### Results for crystals of space group R-3m: net spin moment per atom, density of states near the Fermi level and volume per atom

The table below lists the net spin moment per atom, density of states near the Fermi level and volume per atom of 8 crystals of space group R-3m, calculated with PBEsol in the unnamed code. The mean atomic mass requires no calculation of the crystal, as it is fixed by the chemical formula.

| crystal | net moment per atom (μB) | mean atomic mass (u) | DOS within 0.2 eV of the Fermi level (states/eV per atom) | volume per atom (Å³) |
|---|---|---|---|---|
| NaTiSe2 | 0.12 | 57.2 | 0.57 | 20.269 |
| Al2CoB6 | 0.18 | 19.8 | 0.38 | 8.126 |
| AlCo | 0.31 | 43.0 | 0.90 | 11.947 |
| TiCrN2 | 0.51 | 32.0 | 0.31 | 8.842 |
| FeCuSe2 | 0.68 | 69.3 | 0.70 | 15.825 |
| Co2NiPd | 1.05 | 70.7 | 1.19 | 11.616 |
| Fe4N | 1.30 | 47.5 | 1.05 | 9.724 |
| Co6Cu | 1.36 | 59.6 | 0.97 | 10.534 |

A higher density of states near the Fermi level mostly goes together with a larger net spin moment per atom in this table. The tendency does not hold for NaTiSe2 and TiCrN2: with 0.57 states/eV per atom the density of states near the Fermi level of NaTiSe2 is higher than the 0.31 states/eV per atom of TiCrN2, while the net spin moment per atom of NaTiSe2, 0.12 μB, is smaller than that of TiCrN2, 0.51 μB. The density of states near the Fermi level ranges from 0.31 states/eV per atom for TiCrN2 to 1.19 states/eV per atom for Co2NiPd.